What follows are calculated degree of spin polarisation near the Fermi level, mean nearest-neighbour distance and net spin moment per atom for 10 crystals that contain cobalt. I did the calculations in Quantum ESPRESSO 7.5 at the PBEsol level.

| crystal | degree of spin polarisation (%) | mean nearest-neighbour distance (Å) | net moment per atom (μB) |
|---|---|---|---|
| MnAl5Co2NiPt (Pm) | 7 | 2.4715 | 0.09 |
| MnCoGe (P6_3/mmc) | 11 | 2.3866 | 0.98 |
| Sc2CoSiN4 (P-6m2) | 15 | 1.9191 | 0.16 |
| Co3PbN (Pm-3m) | 21 | 2.0924 | 0.62 |
| CoCu4 (R-3m) | 46 | 2.4936 | 0.32 |
| CoCu2Ag (R-3m) | 57 | 2.5183 | 0.41 |
| CoNi2Pt2 (Imm2) | 66 | 2.4518 | 0.79 |
| Co3Ni2Pd (P3m1) | 69 | 2.4399 | 1.14 |
| CoNi3 (Cmmm) | 77 | 2.4388 | 0.91 |
| FeCoNi2 (Heusler) | 83 | 2.4101 | 1.44 |

There is no pattern I can make out linking mean nearest-neighbour distance to net spin moment per atom for these crystals. Although MnAl5Co2NiPt and CoNi2Pt2 are about level in mean nearest-neighbour distance, at 2.4715 Å and 2.4518 Å, they are well apart in net spin moment per atom, at 0.09 μB and 0.79 μB.